Values of distance to the site's neighbours, density of states near the Fermi level and substitution energy were computed with PBEsol in the unnamed code for 10 point defects in crystals that contain tungsten. They are listed below.

\begin{tabular}{lrrrrr}
\hline
crystal & crystal structure & defect & mean distance to neighbours (Å) & DOS within 0.4 eV of the Fermi level (states/eV per atom) & substitution energy (eV) \\
\hline
WMoSi2C4 & P3m1 & Al-doped, cell of 32 atoms & 2.00 & 0.394 & 0.83 \\
Ta2WMoC4 & Amm2 & S-doped, cell of 24 atoms & 2.34 & 0.432 & -1.22 \\
WC & Immm & Cl-doped, −1.5\% biaxial strain in the (110) plane, cell of 32 atoms & 2.47 & 0.511 & 2.90 \\
TiW & Cmmm & Hf-doped, cell of 32 atoms & 2.78 & 1.231 & 0.45 \\
WMo3C4 & Imm2 & Nb-doped, cell of 32 atoms & 2.22 & 0.238 & 0.03 \\
WMo7N8 & Pmm2 & Ta-doped, cell of 32 atoms & 2.21 & 0.381 & -1.19 \\
Pt2W & Immm & Nb-doped, cell of 27 atoms & 2.78 & 0.509 & -1.15 \\
ReWO6 & Pmma & N-doped, cell of 32 atoms & 1.84 & 0.140 & 4.10 \\
WSi2 & I4/mmm & Ni-doped, cell of 27 atoms & 2.59 & 0.176 & 1.84 \\
WMo2 & CdI2 type & Hf-doped, cell of 27 atoms & 2.77 & 0.535 & -0.34 \\
\hline
\end{tabular}

For most crystals in the table, a larger distance to the site's neighbours corresponds to a higher density of states near the Fermi level. Ni-doped WSi2 has a larger distance to the site's neighbours than Al-doped WMoSi2C4 (2.59 Å against 2.00 Å), but its density of states near the Fermi level is lower (0.176 states/eV per atom against 0.394 states/eV per atom). For Hf-doped TiW and Hf-doped WMo2, the distance to the site's neighbours is nearly the same (2.78 Å, 2.77 Å), whereas the density of states near the Fermi level is 1.231 states/eV per atom for Hf-doped TiW and 0.535 states/eV per atom for Hf-doped WMo2.

All defects are taken as neutral. Their energies refer to atoms exchanged with the pure elements.